# Calculated minimum optical phonon frequencies of crystals that contain antimony

The minimum optical phonon frequencies reported here for 8 crystals that contain antimony are calculated values. They were obtained with VASP 6.6.1, using PBE. The mean atomic mass is not a calculated quantity. It follows directly from the chemical formula.

| crystal | structure | mean atomic mass (u) | min. optical phonon at Γ (cm⁻¹) |
|---|---|---|---|
| NaSbO3 | R-3 | 38.55 | 147 |
| MgSb2O6 | Cmmm | 40.42 | 111 |
| Ca4Sb2O | I4/mmm | 59.98 | 56 |
| ZnHgSb | P4/nmm | 129.24 | 17 |
| AgSbS2 | R-3m | 73.44 | 55 |
| AlIn5Sb6 | Cm | 110.97 | 31 |
| GaIn4Sb5 | Cm | 113.78 | 34 |
| GaSbN2 | P-4m2 | 54.87 | 117 |

The minimum optical phonon frequency is highest for NaSbO3 (147 cm⁻¹) and lowest for ZnHgSb (17 cm⁻¹). In general, a higher mean atomic mass is accompanied by a lower minimum optical phonon frequency. This trend is not followed by GaIn4Sb5 and AlIn5Sb6. For GaIn4Sb5, the mean atomic mass is 113.78 u and the minimum optical phonon frequency is 34 cm⁻¹, while for AlIn5Sb6 they are 110.97 u and 31 cm⁻¹. Thus the mean atomic mass of GaIn4Sb5 is higher, but its minimum optical phonon frequency is higher. The mean minimum optical phonon frequency amounts to 105 cm⁻¹ for the 3 crystals that contain oxygen and to 51 cm⁻¹ for all other crystals in the table.